Tellurium vacancies in crystals that contain tellurium and their defect formation energy and maximum gap near the Fermi level

PBE calculations performed in VASP provide the defect formation energy and maximum gap near the Fermi level of the 9 tellurium vacancies in crystals that contain tellurium collected here.

| crystal | crystal structure | defect | defect formation energy (eV) | max. gap near the Fermi level (eV) |
|---|---|---|---|---|
| Sb4Te5Se | – | Te vacancy (site 2 of 3), sheet, cell of 19 atoms | 1.209 | 0.3 |
| Pt2TeSe3 | – | Te vacancy, sheet, cell of 23 atoms | 1.647 | 0.2 |
| BiSbTe3 | – | Te vacancy (next to 3 Bi and 3 Sb), sheet, cell of 19 atoms | 1.648 | 0.3 |
| GaTe | – | Te vacancy, sheet, cell of 35 atoms | 2.464 | 0.5 |
| Mg2ZnCdTe4 | Cm | Te vacancy (next to 1 Cd, 2 Mg and 1 Zn), cell of 31 atoms | 2.867 | 1.3 |
| MgZn2CdTe4 | P-4m2 | Te vacancy (next to 2 Mg and 2 Zn), cell of 31 atoms | 3.050 | 1.3 |
| Mg3MnTe4 | P-4m2 | Te vacancy (next to 4 Mg), cell of 31 atoms | 3.591 | 1.2 |
| CsRbTeBr6 | F-43m | Te vacancy, cell of 35 atoms | 3.757 | 1.1 |
| CaTe | rock salt | Te vacancy, cell of 31 atoms | 4.017 | 1.4 |

A higher defect formation energy is, for most entries, accompanied by a larger maximum gap near the Fermi level. Compared with the Te vacancy in Mg2ZnCdTe4, the Te vacancy in CsRbTeBr6 combines a higher defect formation energy (3.757 eV versus 2.867 eV) with a smaller maximum gap near the Fermi level (1.1 eV versus 1.3 eV), contrary to the tendency stated above. The 3 crystals that contain magnesium have a mean maximum gap near the Fermi level of 1.3 eV, compared with 0.6 eV for the others. With 1.4 eV, the Te vacancy in CaTe has the largest maximum gap near the Fermi level of all entries, whereas the maximum gap near the Fermi level of the Te vacancy in Pt2TeSe3, 0.2 eV, is the smallest. Only neutral defects are treated, and their energies assume that atoms are exchanged with the pure elements.